## Crystals of space group Cm and their band gap and formation energy

For 9 crystals of space group Cm, we calculated the band gap and formation energy with PBE, running VASP. Here is what came out. The mean atomic mass needs no calculation, since the formula fixes it.

| crystal | band gap (eV) | formation energy (eV/atom) | mean atomic mass (u) |
|---|---|---|---|
| Mg5ZnAl3GaO12 | 2.81 | −2.507 | 24.07 |
| MgZn5Al3GaO12 | 1.73 | −2.056 | 31.54 |
| Y2InBN4 | 0.24 | −0.721 | 44.93 |
| AlGa4Sb2As2P | 0.18 | −0.277 | 73.02 |
| Mg2InAgSe4 | 0.26 | −0.818 | 73.40 |
| Cu4AgRh | 0.00 | 0.099 | 77.49 |
| TaW2Si5Ge | 0.00 | −0.290 | 84.63 |
| Hf2Ta4WC7 | 0.00 | −0.664 | 96.34 |
| Bi2SbAs3 | 0.00 | 0.051 | 127.41 |

Where the mean atomic mass is higher, the band gap is usually smaller. A case that breaks the pattern is Mg2InAgSe4 next to Y2InBN4. Its mean atomic mass is higher, 73.40 u compared with 44.93 u, and still its band gap is larger, 0.26 eV compared with 0.24 eV.

Band gaps from PBE usually fall short of the measured values. Whether all of these crystals can be made is not something these calculations tell us, and some are known only on paper.